We calculated the band gap, surface energy, mean nearest-neighbour distance and electron affinity of 9 films with (001) faces. The method was PBEsol, and the program was SIESTA 5.4.2.

| crystal | crystal structure | film | band gap (eV) | surface energy (J/m²) | mean nearest-neighbour distance (Å) | electron affinity (eV) |
|---|---|---|---|---|---|---|
| CsClO4(001) | F-43m | 4.0 Å | 5.83 | 0.1 | 1.78 | 0.886 |
| CsReO4(001) | I4_1/amd | 14.7 Å | 4.09 | 0.2 | 1.96 | 3.014 |
| AgCl(001) | rock salt | 16.3 Å | 1.08 | 0.2 | 2.70 | 4.430 |
| NaIO4(001) | I4_1/a | 5.9 Å | 1.86 | 0.3 | 1.93 | 6.049 |
| PbF2(001) | P4_12_12 | 6.0 Å | 4.01 | 0.4 | 2.35 | 1.913 |
| LaNbO4(001) | I4_1/a | 14.7 Å | 3.76 | 0.8 | 1.96 | 2.950 |
| ZnO(001) | rock salt | 10.7 Å | 1.02 | 1.0 | 2.12 | 4.088 |
| LiGaO2(001) | I4_1/amd | 10.7 Å | 1.38 | 1.3 | 1.98 | 4.280 |
| ScTaO4(001) | P2/c | 7.6 Å | 2.97 | 1.6 | 1.92 | 3.326 |

Of all crystals listed, CsClO4(001) has the largest band gap (5.83 eV). ZnO(001) has the smallest band gap (1.02 eV). The band gap generally decreases with increasing electron affinity. This holds for most, though not necessarily all, of the crystals. The trend does not hold for NaIO4(001) and ZnO(001). NaIO4(001) has a larger electron affinity than ZnO(001) (6.049 eV and 4.088 eV). Its band gap of 1.86 eV is still larger than the 1.02 eV of ZnO(001).